For 9 crystals of space group Imm2, the maximum zone-centre phonon frequency without LO shift, transverse speed of sound and mean nearest-neighbour distance shown below come from calculations with SevenNet-l3i5+D3(BJ), run in SevenNet 0.13.0.

| crystal | max. phonon at Γ, no LO shift (cm⁻¹) | transverse speed of sound (km/s) | mean nearest-neighbour distance (Å) |
|---|---|---|---|
| ZnSiO3 | 846.33 | 3.934 | 1.8326 |
| B5SbAs2P2 | 714.54 | 3.864 | 2.0342 |
| SrCaHf2O6 | 801.72 | 3.414 | 2.1400 |
| TaNbP2 | 342.14 | 3.386 | 2.5085 |
| MgSc2PbO6 | 658.66 | 3.287 | 2.0528 |
| Al5SbAs2P2 | 414.44 | 3.006 | 2.4304 |
| AlInCu2O4 | 750.27 | 3.003 | 1.8969 |
| Ga5SbAs2P2 | 337.33 | 2.440 | 2.4278 |
| Al2GaBi3 | 238.63 | 1.198 | 2.7563 |

Where the transverse speed of sound is higher, the maximum zone-centre phonon frequency without LO shift is mostly higher too. The tendency has exceptions, among them TaNbP2 and AlInCu2O4. Although the transverse speed of sound of TaNbP2 is higher, at 3.386 km/s against 3.003 km/s, its maximum zone-centre phonon frequency without LO shift is lower: 342.14 cm⁻¹ against 750.27 cm⁻¹. On average, the transverse speed of sound comes to 2.402 km/s for the 3 crystals that contain aluminium, and to 3.388 km/s for the rest. ZnSiO3 tops the list for transverse speed of sound with 3.934 km/s, while Al2GaBi3 comes last with 1.198 km/s. Consider B5SbAs2P2 3.864 km/s, Al5SbAs2P2 3.006 km/s, Ga5SbAs2P2 2.440 km/s. Each step replaces one element by the one below it in the periodic table, and each step lowers the transverse speed of sound.